Reading a table of films that contain magnesium: ionisation energy and electron affinity

For this exercise we take 13 films that contain magnesium and tabulate their ionisation energy and electron affinity. Every value was calculated with HSE06@PBE, using GPAW 26.7.0. Before these calculations were made, each structure was relaxed using PBE.

| crystal | crystal structure | film | ionisation energy (eV) | electron affinity (eV) |
|---|---|---|---|---|
| Mg2ZnSnO4(001) | – | 9 Å, Sn at the surface | 5.8 | 2.5 |
| MgGeN2(100) | Pna2_1 | 5.6 Å | 5.8 | 3.2 |
| MgCdSeS(11-20) | R3m | 4.2 Å | 6.9 | 3.4 |
| MgZnTe2(110) | Pmc2_1 | 7.8 Å | 6.0 | 3.2 |
| Mg3Se2S(11-20) | P3m1 | 6.2 Å | 6.6 | 3.0 |
| MgSnP2(110) | I-42d | 4.2 Å | 6.1 | 3.9 |
| MgCdSe2(10-10) | P6_3mc | 3.7 Å | 6.4 | 3.4 |
| Mg2As2O7(110) | C2/m | 10.3 Å | 9.1 | 4.0 |
| Mg2ZnSi3N6(010) | Cm | 4.6 Å | 6.0 | 3.6 |
| MgZn2O3(010) | Imm2 | 9.8 Å | 7.6 | 4.2 |
| LiMgP(10-10) | P-62m | 17.0 Å | 4.3 | 3.1 |
| MgZn2CdO4(11-20) | P3m1 | 5.0 Å | 7.1 | 4.1 |
| Mg3Zn3Se5S(010) | Cm | 18.5 Å | 6.6 | 3.7 |

Looking down the ionisation energy column, the values run from 4.3 eV for LiMgP(10-10) up to 9.1 eV for Mg2As2O7(110). As a general tendency, where the ionisation energy is higher, the electron affinity is larger too.

This does not hold for every pair. Although the ionisation energy of Mg3Se2S(11-20) (6.6 eV) is higher than that of Mg2ZnSi3N6(010) (6.0 eV), the electron affinity of Mg3Se2S(11-20) is smaller: 3.0 eV against 3.6 eV. A further case runs against the trend. For MgCdSeS(11-20) the ionisation energy is 6.9 eV and for MgSnP2(110) it is 6.1 eV, so MgCdSeS(11-20) has the higher ionisation energy. Even so, the electron affinity of MgCdSeS(11-20), 3.4 eV, is smaller than the 3.9 eV of MgSnP2(110).